The unnamed code was used with r2SCAN to calculate outward shift of the neighbours, defect formation energy and maximum shift of a host atom. The calculations cover 9 phosphorus vacancies. The table below gives the results.

```
crystal     crystal structure                                     defect  mean outward shift of neighbours (Å)  defect formation energy (eV)  max. shift of a host atom (Å)
Ca3As2P                 P-62m                P vacancy, cell of 35 atoms                                 -0.21                         2.258                            0.2
WP2                    Cmc2_1  P vacancy (4-fold site), cell of 35 atoms                                 -0.26                         2.746                            0.3
In3SbAsP                 Imm2                P vacancy, cell of 29 atoms                                 -0.28                         2.757                            0.5
AlGaInSb2P             C222_1                P vacancy, cell of 23 atoms                                 -0.09                         2.994                            0.9
InP               zinc blende                P vacancy, cell of 31 atoms                                 -0.22                         3.186                            0.2
ZrFe4P2              P4_2/mnm                P vacancy, cell of 27 atoms                                 -0.13                         3.324                            0.2
Ga4P3N                  P-4m2  P vacancy (site 1 of 2), cell of 31 atoms                                 -0.11                         3.390                            0.1
Al3B2AsP4                 R3m  P vacancy (site 3 of 4), cell of 39 atoms                                  0.29                         3.573                            0.3
TaNbP2                     Cm  P vacancy (site 4 of 6), cell of 35 atoms                                  0.02                         4.442                            0.1
```

Sorting by defect formation energy gives a rough picture of the outward shift of the neighbours. Crystals with a higher defect formation energy mostly also have a larger outward shift of the neighbours. The P vacancy in In3SbAsP and the P vacancy in Ca3As2P are an example of an exception. Although the defect formation energy of the P vacancy in In3SbAsP is higher, at 2.757 eV against 2.258 eV, its outward shift of the neighbours is smaller, at -0.28 Å against -0.21 Å. The outward shift of the neighbours is largest for the P vacancy in Al3B2AsP4 (0.29 Å) and smallest for the P vacancy in In3SbAsP (-0.28 Å).

The workflow treats the defects as neutral. The reference for exchanged atoms is the pure elements.